The numbers below are calculated, not measured: band gap, elastic constant C12, longitudinal speed of sound and density for 6 crystals that contain barium, obtained with optB88-vdW in SIESTA.

| crystal | structure | band gap (eV) | C12 (GPa) | longitudinal speed of sound (km/s) | density (g/cm³) |
|---|---|---|---|---|---|
| BaTaO3 | cubic perovskite | 0.0 | 97.1 | 6.0 | 8.73 |
| Ba2TiPbO6 | Fm-3m | 1.0 | 73.9 | 5.8 | 7.08 |
| Ba2ZrPbO6 | Fm-3m | 1.7 | 71.3 | 5.8 | 7.06 |
| BaSrF4 | R-3m | 6.6 | 58.5 | 5.0 | 4.66 |
| BaLiAs | P-6m2 | 0.8 | 20.4 | 3.9 | 4.45 |
| BaAgAs | P-6m2 | 0.0 | 43.3 | 3.8 | 6.29 |

There is a general tendency for the density to be higher when the elastic constant C12 is higher, but it is a tendency, not a strict rule. Compare BaSrF4 with BaAgAs. Although BaSrF4 has the higher elastic constant C12, 58.5 GPa against 43.3 GPa, its density of 4.66 g/cm³ is lower than that of BaAgAs, 6.29 g/cm³.

Among the 3 crystals that contain oxygen, the mean elastic constant C12 is 80.8 GPa. The remaining crystals give 40.7 GPa. If you sort by elastic constant C12, BaTaO3 comes out on top with 97.1 GPa and BaLiAs at the bottom with 20.4 GPa.